Listed are 10 point defects in crystals that contain nitrogen with their distance to the site's neighbours and change in volume per atom, each calculated with PBE in the unnamed code.

```
crystal   crystal structure                      defect  mean distance to neighbours (Å)  change in volume (%)
WN                  WC type                    5.56% Sb                            2.429                 3.827
HfTi4N5                R-3m                        5% S                            2.388                 2.635
Ta2Nb3N5              P-6m2  Ti-doped, cell of 40 atoms                            2.223                −0.523
AlGa5N6                P3m1  Ge-doped, cell of 48 atoms                            1.932                 0.794
NbMoN2                 Pmm2                     6.25% C                            2.212                 0.172
YSc2N3                 Cmcm                     8.33% C                            2.360                 0.931
YAlGaN3                  Cm  Zn-doped, cell of 36 atoms                            2.047                 0.831
InN                wurtzite   O-doped, cell of 36 atoms                            2.260                 0.609
Hf3Pb3N8               Imm2   O-doped, cell of 28 atoms                            2.368                 1.070
ScTi3N4                R-3m                    8.33% Nb                            2.175                 0.846
```

The change in volume per atom of WN with 5.56% Sb, 3.827 %, is the largest in the table, and that of Ti-doped Ta2Nb3N5, −0.523 %, is the smallest. Crystals with a larger distance to the site's neighbours tend to have a larger change in volume per atom as well. The tendency does not hold for Ti-doped Ta2Nb3N5 and Ge-doped AlGa5N6: the distance to the site's neighbours of Ti-doped Ta2Nb3N5 is larger (2.223 Å against 1.932 Å), but its change in volume per atom, −0.523 %, is smaller than that of Ge-doped AlGa5N6, 0.794 %.